This table covers 9 crystals of two elements. It shows density of states near the Fermi level, maximum atomic spin moment and degree of spin polarisation near the Fermi level. Each value is an r2SCAN result from GPAW. The geometry was not relaxed here. That step used PBEsol beforehand.

```
crystal,DOS within 0.2 eV of the Fermi level (states/eV per atom),max. spin moment of an atom (μB),degree of spin polarisation (%)
FeNi (CsCl type),1.28,3.045,78
Fe2B (I4/mcm),0.49,2.377,37
FeGe (P6/mmm),0.55,2.132,7
MnNi (CsCl type),0.56,3.663,45
MnSi (P2_13),0.45,2.085,4
Mn3N2 (I4/mmm),0.61,3.013,5
NiCu (P4/nmm),0.77,0.681,62
TaFe2 (cubic Laves),1.02,2.163,24
Co3Ge2 (P-6m2),0.88,1.344,56
```

Look at degree of spin polarisation near the Fermi level and density of states near the Fermi level side by side. A higher degree of spin polarisation near the Fermi level usually comes with a higher density of states near the Fermi level. Not every crystal fits. Fe2B has a higher degree of spin polarisation near the Fermi level than Mn3N2 (37 % against 5 %), but a lower density of states near the Fermi level (0.49 states/eV per atom against 0.61 states/eV per atom).

Another case goes against the trend. Compare MnNi with TaFe2. For degree of spin polarisation near the Fermi level, MnNi leads with 45 %, while TaFe2 has 24 %. For density of states near the Fermi level, the order does not follow: MnNi has 0.56 states/eV per atom, TaFe2 has 1.02 states/eV per atom, so the value for MnNi is lower. Of all the crystals here, FeNi has the highest degree of spin polarisation near the Fermi level. Its value is 78 %. The lowest degree of spin polarisation near the Fermi level is that of MnSi, 4 %. The 3 crystals that contain nickel have a mean degree of spin polarisation near the Fermi level of 62 %. The others average 22 %.